For 7 crystals of space group P-62m that contain germanium, the formation energy and density of states near the Fermi level were calculated with PBEsol using CP2K, and the results are collected in the following table.

\begin{tabular}{lrr}
\hline
crystal & formation energy (eV/atom) & DOS within 0.2 eV of the Fermi level (states/eV per atom) \\
\hline
Zr3Ti3SiGe2 & -0.8357 & 0.62 \\
Ti6SiGe2 & -0.6974 & 0.54 \\
Pd6SiGe2 & -0.5967 & 0.23 \\
Ti3Ta3SiGe2 & -0.5541 & 0.85 \\
Pt6SiGe2 & -0.4352 & 0.22 \\
Ni6SiGe2 & -0.3904 & 0.32 \\
FeRhGe & -0.1118 & 0.69 \\
\hline
\end{tabular}

Comparing density of states near the Fermi level with formation energy across the table reveals no clear pattern. No single direction holds for the formation energy along Ni6SiGe2 -0.3904 eV/atom, Pd6SiGe2 -0.5967 eV/atom, Pt6SiGe2 -0.4352 eV/atom, although only one element changes down its group.

A mean formation energy of -0.6957 eV/atom is found for the 3 crystals that contain titanium, compared with -0.3835 eV/atom for the others. At one end of the range lies FeRhGe, with a formation energy of -0.1118 eV/atom. At the other lies Zr3Ti3SiGe2, with -0.8357 eV/atom.